**Crystals that contain copper: maximum zone-centre phonon frequency without LO shift, volume per atom and minimum optical phonon frequency**

The maximum zone-centre phonon frequency without LO shift, volume per atom and minimum optical phonon frequency listed here for 8 crystals that contain copper are calculated values. We obtained them with PBEsol in Quantum ESPRESSO.

| crystal | structure | max. phonon at Γ, no LO shift (cm⁻¹) | volume per atom (Å³) | min. optical phonon at Γ (cm⁻¹) |
|---|---|---|---|---|
| Al2CuAsTe2 | I-4m2 | 363.6 | 25.54 | 52.8 |
| AlCuCl4 | P-42c | 500.4 | 23.87 | 53.6 |
| Cu3TeS3Cl | R3m | 352.3 | 19.32 | 56.7 |
| TlCu2S2 | I4/mmm | 298.0 | 18.21 | 38.3 |
| YInCu2 | Heusler | 194.2 | 17.36 | 109.9 |
| Ti5Al4Cu | P4/mmm | 319.2 | 15.33 | 82.6 |
| Al2InCuO4 | P-6m2 | 784.8 | 10.84 | 56.7 |
| Cu2C | antifluorite | 354.1 | 9.87 | 219.3 |

As a rule, the volume per atom is smaller where the minimum optical phonon frequency is higher. This is a tendency, not a strict law. AlCuCl4 and TlCu2S2 are an example where the tendency fails: the minimum optical phonon frequency of AlCuCl4 is higher (53.6 cm⁻¹ against 38.3 cm⁻¹), and still its volume per atom, 23.87 Å³, is larger than the 18.21 Å³ found for TlCu2S2. Al2CuAsTe2 has the largest volume per atom in the table, at 25.54 Å³. The smallest volume per atom belongs to Cu2C, at 9.87 Å³.